## Crystals of space group I-4 compared by mean nearest-neighbour distance and minimum direct gap

For 12 crystals of space group I-4, the mean nearest-neighbour distance and minimum direct gap were calculated with LDA, using Quantum ESPRESSO 7.5, and the results are collected in the following table. The column of mean atomic mass is obtained from the formula of each crystal rather than from the calculations.

| crystal | mean nearest-neighbour distance (Å) | minimum direct gap (eV) | mean atomic mass (u) |
|---|---|---|---|
| AlPO4 | 1.561 | 5.8 | 20.33 |
| TiSi5N8 | 1.739 | 2.7 | 21.45 |
| ZrSi5N8 | 1.747 | 3.4 | 24.55 |
| SiGe5N8 | 1.794 | 2.6 | 35.95 |
| SiGeSn2O8 | 1.774 | 1.9 | 38.84 |
| Hf2SiGeO8 | 1.774 | 4.8 | 48.81 |
| Ga2CdS4 | 2.299 | 2.1 | 54.30 |
| AlPSe4 | 2.248 | 1.5 | 62.31 |
| Hf5SiN8 | 1.922 | 1.8 | 73.76 |
| Sc2CdSe4 | 2.543 | 2.3 | 74.03 |
| Ga2CdSe4 | 2.430 | 1.3 | 81.11 |
| HgAl2Se4 | 2.423 | 1.4 | 81.49 |

The minimum direct gap is largest for AlPO4, at 5.8 eV, and smallest for Ga2CdSe4, at 1.3 eV. A higher mean atomic mass is, for the most part, accompanied by a smaller minimum direct gap.

Hf2SiGeO8 departs from this trend. Its mean atomic mass is higher than that of TiSi5N8 (48.81 u against 21.45 u), yet its minimum direct gap is larger (4.8 eV against 2.7 eV). Separating out the 3 crystals that contain oxygen gives a mean minimum direct gap of 4.2 eV for this group and 2.1 eV for the others.